For this table we took 9 point defects in crystals that contain carbon and ran PBEsol calculations in VASP to get their gap between filled and empty levels and outward shift of the neighbours.

```
crystal	crystal structure	defect	gap between filled and empty levels (eV)	mean outward shift of neighbours (Å)
SiC	R3m	C vacancy (site 2 of 5), cell of 39 atoms	0.24	0.03
VGaC2	R3m	Ga-on-V antisite, cell of 28 atoms	0.00	0.10
Na2Sr2CS	P-6	Sr vacancy, cell of 35 atoms	0.00	-0.02
TiSi4C5	R3m	Ti-on-Si antisite (site 2 of 4), cell of 40 atoms	1.13	0.09
CaH2CClO3	C2/m	Cl-on-Ca antisite, cell of 32 atoms	0.00	0.09
SiSnC2	P3m1	C vacancy (next to 4 Si), cell of 31 atoms	0.07	0.05
AgCNO	R3m	N vacancy, cell of 31 atoms	0.00	-0.67
Si4SnC5	P3m1	C-on-Si antisite (site 2 of 4), cell of 40 atoms	0.23	-0.19
Na2PdC2	P-3m1	C vacancy, cell of 29 atoms	0.09	-0.79
```

For outward shift of the neighbours, the range ran from -0.79 Å for the C vacancy in Na2PdC2 up to 0.10 Å for the Ga-on-V antisite in VGaC2. Between gap between filled and empty levels and outward shift of the neighbours we found no clear relation in this table.